The numbers below are calculated, not measured: change in volume per atom and distance to the site's neighbours for 8 point defects in crystals that contain nitrogen, obtained with SCAN in VASP 6.6.1.

| crystal | crystal structure | defect | change in volume (%) | mean distance to neighbours (Å) |
|---|---|---|---|---|
| Ta2VN3 | P-6 | 25% Nb, −2.25% biaxial strain in the (0001) plane | 0.376 | 2.1287 |
| HfNbCN | R3m | Mo-doped, cell of 28 atoms | -0.739 | 2.2605 |
| Zr4Hf3C2N5 | I4mm | 20% O | 0.004 | 2.3149 |
| Sc3AlInN5 | I4mm | 20% C | 2.565 | 2.3181 |
| Hf4C3N | R-3m | 25% Zr | 1.560 | 2.3477 |
| YScInN3 | Imm2 | 16.7% C, −1% biaxial strain in the (100) plane | 1.366 | 2.3586 |
| Y3Sc5N8 | Cmm2 | 12.5% C | 1.561 | 2.3738 |
| Zr3HfC2N2 | Cm | 25% S | 5.578 | 2.4902 |

Of all the entries, Ta2VN3 with 25% Nb has the smallest distance to the site's neighbours (2.1287 Å), while Zr3HfC2N2 with 25% S has the largest (2.4902 Å). As a rough rule, crystals with a larger change in volume per atom here also tend to have a larger distance to the site's neighbours, though not in every case. For Sc3AlInN5 with 20% C and YScInN3 with 16.7% C, the change in volume per atom is 2.565 % and 1.366 %, and the distance to the site's neighbours is 2.3181 Å and 2.3586 Å. Here the crystal with the larger change in volume per atom has the smaller distance to the site's neighbours, against the tendency.